Here 11 films with (111) faces are set out with their work function, mean nearest-neighbour distance and surface energy. None of these figures is measured: each was computed with PBE in GPAW.

| crystal | crystal structure | film | work function (eV) | mean nearest-neighbour distance (Å) | surface energy (J/m²) |
|---|---|---|---|---|---|
| In2Pt(111) | antifluorite | 11.2 Å | 3.978 | 2.783 | 0.7 |
| Ta(111) | bcc | 3.8 Å | 4.033 | 2.571 | 2.6 |
| Al(111) | fcc | 16.3 Å | 4.057 | 2.858 | 0.9 |
| Be2B(111) | antifluorite | 15.8 Å | 4.108 | 1.955 | 1.9 |
| W(111) | bcc | 5.5 Å | 4.185 | 2.554 | 3.5 |
| Ga2Au(111) | antifluorite | 14.3 Å | 4.197 | 2.678 | 0.6 |
| AlCu3(111) | Cu3Au type | 8.5 Å | 4.651 | 2.588 | 1.2 |
| Pd3Sn(111) | Cu3Au type | 7.0 Å | 4.693 | 2.818 | 1.1 |
| MnNi3(111) | Cu3Au type | 8.2 Å | 4.763 | 2.486 | 2.0 |
| Ir2P(111) | antifluorite | 12.9 Å | 4.962 | 2.401 | 1.9 |
| Cu3Pt(111) | Cu3Au type | 6.5 Å | 5.083 | 2.606 | 1.4 |

Crystals with a higher surface energy tend, on the whole, to have a smaller mean nearest-neighbour distance. Compare W(111) with Be2B(111). The surface energy of W(111) is higher (3.5 J/m² against 1.9 J/m²), while its mean nearest-neighbour distance is larger (2.554 Å against 1.955 Å). At one end of the range of mean nearest-neighbour distances stands Al(111), with 2.858 Å. At the other end is Be2B(111), with 1.955 Å.